**Surface energy and mean nearest-neighbour distance for films that contain gold, as calculated**

Calculations with SevenNet-l3i5 in SevenNet give the surface energy and mean nearest-neighbour distance for the 10 films that contain gold in the table below.

| crystal | crystal structure | film | surface energy (J/m²) | mean nearest-neighbour distance (Å) |
|---|---|---|---|---|
| AuPd(110) | P4/nmm | 8.1 Å | 1.085 | 2.761 |
| CuAu4(10-11) | R-3m | 7.6 Å | 0.907 | 2.717 |
| Au2O3(010) | Fdd2 | 6.4 Å | 0.856 | 1.987 |
| CoAuSi2(010) | Pmn2_1 | 5.5 Å | 0.843 | 2.296 |
| MnAu2(110) | I4/mmm | 9.4 Å | 0.766 | 2.785 |
| BaAu5(10-10) | P6/mmm | 8.0 Å | 0.571 | 2.841 |
| BaAu2PbO4(010) | C2/m | 7.6 Å | 0.289 | 2.110 |
| AuSn4(001) | Ccce | 13.3 Å | 0.283 | 2.836 |
| Ca6MgAu(100) | C2/m | 11.8 Å | 0.173 | 2.982 |
| CsNaAu2(110) | P4/mmm | 11.1 Å | 0.118 | 3.101 |

Crystals with a higher surface energy mostly have a smaller mean nearest-neighbour distance. One exception: AuPd(110) has a higher surface energy than BaAu2PbO4(010) (1.085 J/m² against 0.289 J/m²), while its mean nearest-neighbour distance is larger (2.761 Å against 2.110 Å). The mean nearest-neighbour distance ranges from 1.987 Å for Au2O3(010) up to 3.101 Å for CsNaAu2(110).